Calculated net spin moment per atom and density of states near the Fermi level for crystals of three elements

The table below lists net spin moment per atom and density of states near the Fermi level for 6 crystals of three elements. All values were calculated with PBEsol in VASP.

| crystal | structure | net moment per atom (μB) | DOS within 0.2 eV of the Fermi level (states/eV per atom) |
|---|---|---|---|
| MnRuAs | P-62m | 1.32 | 0.494 |
| ThMn2Ge2 | I4/mmm | 0.76 | 0.521 |
| AlCu2Mo | F-43m | 0.26 | 0.963 |
| VCrSe2 | P-3m1 | 1.24 | 0.994 |
| CoAgSn | I4/mmm | 0.16 | 0.998 |
| AlCo4Si | P-6m2 | 0.00 | 1.288 |

MnRuAs has the largest net spin moment per atom in the table, at 1.32 μB. AlCo4Si has the smallest, at 0.00 μB. Crystals with a larger net spin moment per atom mostly have a lower density of states near the Fermi level. It is a tendency, not a strict rule. VCrSe2 and ThMn2Ge2 go against this. VCrSe2 has the larger net spin moment per atom, 1.24 μB against 0.76 μB. Yet its density of states near the Fermi level is higher, 0.994 states/eV per atom against 0.521 states/eV per atom.